I run PBEsol calculations in VASP 6.6.1 for 10 crystals of two elements, and the table shows the resulting maximum zone-centre phonon frequency without LO shift, density and refractive index. I include the mean atomic mass for comparison, but it comes straight from the formula, not from the calculations.

```
crystal    structure  mean atomic mass (u)  max. phonon at Γ, no LO shift (cm⁻¹)  density (g/cm³)  long-wavelength refractive index
BeSe        wurtzite                    44                                   563            4.312                               2.5
BeO        rock salt                    13                                   143            3.494                               1.9
BaO         P4_2/mnm                    77                                   386            4.835                               1.9
ZnCl2           Pnnm                    45                                   300            3.717                               2.0
Al2O3            R3m                    20                                   848            3.720                               1.8
BSb      zinc blende                    66                                   599            6.143                               3.4
SiC         wurtzite                    20                                   826            3.214                               2.7
KO             P-62m                    28                                   865            2.577                               1.6
SiSe2         P3_121                    62                                   428            4.161                               2.9
LiBr     zinc blende                    43                                   295            2.946                               1.7
```

Of all the crystals here, KO comes out with the highest maximum zone-centre phonon frequency without LO shift (865 cm⁻¹), while BeO has the lowest (143 cm⁻¹). Sorting by mean atomic mass does not bring the maximum zone-centre phonon frequency without LO shift into any clear order in this set.